Results for crystals of space group I-42m: density, Young's modulus and effective electron mass

The table covers 12 crystals of space group I-42m. Its columns give the density, Young's modulus and effective electron mass. Every value comes from a calculation with PBEsol in VASP 6.6.1.

```
crystal,density (g/cm³),Young's modulus (GPa),electron mass (mₑ)
Al4SeCN2,3.581,212.2,0.20
ZrHf3O8,9.610,202.9,0.81
Be2InCuS4,3.903,104.8,0.26
KLi2AsO4,3.206,82.2,0.54
BaLi2GeSe4,4.494,47.9,0.37
AlGaTl2Se4,6.749,42.9,0.29
Mg4TeSe2S,3.216,40.0,0.20
Rb2KTaO8,4.493,35.5,1.44
Rb2KNbO8,3.744,35.4,2.27
LiAlCd2Te4,5.014,35.4,0.14
Sc2CuAgS4,3.739,28.2,1.34
CaCu2SnSe4,4.944,26.7,0.08
```

Knowing the density of a crystal in this table says little about its Young's modulus. Al4SeCN2 has the highest Young's modulus in the table, at 212.2 GPa. CaCu2SnSe4 has the lowest, at 26.7 GPa. Calculations of this kind do not show whether all these crystals can be made. Some exist only on paper.